### How crystals that contain sulfur compare in minimum direct gaps

Using Quantum ESPRESSO 7.5 and LDA, we calculated the minimum direct gaps for 11 crystals that contain sulfur, and the table shows the results. These calculations start from structures that had already been relaxed with another method, rVV10. Unlike the other properties, the mean atomic mass needs no calculation beyond simple arithmetic, since it comes straight from the formula.

| crystal | structure | mean atomic mass (u) | minimum direct gap (eV) |
|---|---|---|---|
| Pb2SO | P-4m2 | 116 | 0.39 |
| Pb2SeS | P4/nmm | 131 | 0.34 |
| SnSeS | P3m1 | 77 | 0.66 |
| Ge2SeS | Pmn2_1 | 64 | 1.07 |
| WMo3S8 | P-6m2 | 61 | 1.41 |
| ScGe2SbS5 | P3m1 | 52 | 0.84 |
| PtGeSe2S2 | P2/m | 82 | 0.22 |
| Sn2SeS | Pmn2_1 | 87 | 0.91 |
| ZrSeS | P3m1 | 67 | 1.15 |
| MoS2 | P6_3/mmc | 53 | 1.54 |
| SnS2 | R-3m | 61 | 1.10 |

Crystals with a higher mean atomic mass tend to have a smaller minimum direct gap, though not in every case. Not every crystal fits. ZrSeS has a mean atomic mass of 67 u and ScGe2SbS5 one of 52 u, so the mean atomic mass of ZrSeS is higher. Yet the minimum direct gap of ZrSeS is larger: 1.15 eV against 0.84 eV.